We calculated the outward shift of the neighbours and maximum shift of a host atom of 10 point defects in crystals that contain tin. The calculations used PBEsol and were run in VASP.

```
crystal     crystal structure                                                    defect  mean outward shift of neighbours (Å)  max. shift of a host atom (Å)
In2CdSnO4                Pmm2                       In-on-Sn antisite, cell of 32 atoms                                   0.0                          0.061
SiGe3Sn2N8               C2/m                Ge vacancy (6-fold site), cell of 27 atoms                                   0.1                          0.251
Ge3SnTe4                   Cm                Te vacancy (site 2 of 3), cell of 23 atoms                                  -0.6                          3.162
Ag12Sn3Sb                Pmm2                Sn vacancy (site 1 of 3), cell of 31 atoms                                  -0.1                          0.082
Si7SnC8                    Pm                 C vacancy (site 6 of 8), cell of 31 atoms                                   0.0                          0.129
MgSn2Br6                P-31m                              Sn vacancy, cell of 26 atoms                                   0.0                          0.475
Si4SnC5                   R3m         Sn-on-Si antisite (site 1 of 4), cell of 40 atoms                                   0.2                          0.254
Si3SnO8                  Cmmm  O vacancy (next to 1 O, 2 Si and 1 Sn), cell of 23 atoms                                  -0.2                          0.782
Sn4Se3S5                  R3m          Se-on-S antisite (site 1 of 3), cell of 24 atoms                                   0.0                          0.030
Si2GeSn3N8                 Pm                 N vacancy (site 6 of 8), cell of 27 atoms                                   0.8                          0.786
```

In this table, the outward shift of the neighbours and the maximum shift of a host atom show no clear relation. At the top of the range in maximum shift of a host atom is the Te vacancy in Ge3SnTe4, with 3.162 Å. At the bottom is the Se-on-S antisite in Sn4Se3S5, with 0.030 Å. Of the crystals in the table, 3 contain germanium. They average 1.400 Å in maximum shift of a host atom. The remaining crystals average 0.259 Å.